# Overview of transverse speed of sound, Fermi velocity and bulk modulus in crystals that contain platinum

This table collects calculated transverse speed of sound, Fermi velocity and bulk modulus for 10 crystals that contain platinum, obtained with PBEsol in the unnamed plane-wave code.

| crystal | structure | transverse speed of sound (km/s) | mean Fermi velocity (×10⁵ m/s) | bulk modulus (GPa) |
|---|---|---|---|---|
| CuPtMo2 | Pmm2 | 2.545 | 3.723 | 266 |
| PtIrW2 | Pmm2 | 3.055 | 5.529 | 347 |
| Al2PtRh | C2/m | 2.599 | 5.209 | 188 |
| Pt2RhIr | P3m1 | 2.359 | 3.490 | 308 |
| Ti2CrPt | Heusler | 2.772 | 2.992 | 206 |
| PtIrWMo | Pmm2 | 3.201 | 5.303 | 336 |
| PdPtSn2 | P-3m1 | 1.881 | 8.981 | 133 |
| VPt2 | Immm | 2.787 | 4.689 | 279 |
| AgPtW2 | Pmm2 | 2.374 | 4.042 | 272 |
| PtRhRu2 | P4mm | 3.467 | 4.905 | 316 |

- The highest bulk modulus in the table belongs to PtIrW2 (347 GPa), the lowest to PdPtSn2 (133 GPa).
- The transverse speed of sound generally follows the bulk modulus: a higher bulk modulus mostly comes with a higher transverse speed of sound.
- Pt2RhIr has a higher bulk modulus than Ti2CrPt (308 GPa against 206 GPa), yet its transverse speed of sound is lower: 2.359 km/s against 2.772 km/s.
- The 3 crystals that contain iridium have a mean bulk modulus of 330 GPa, the others a mean of 237 GPa.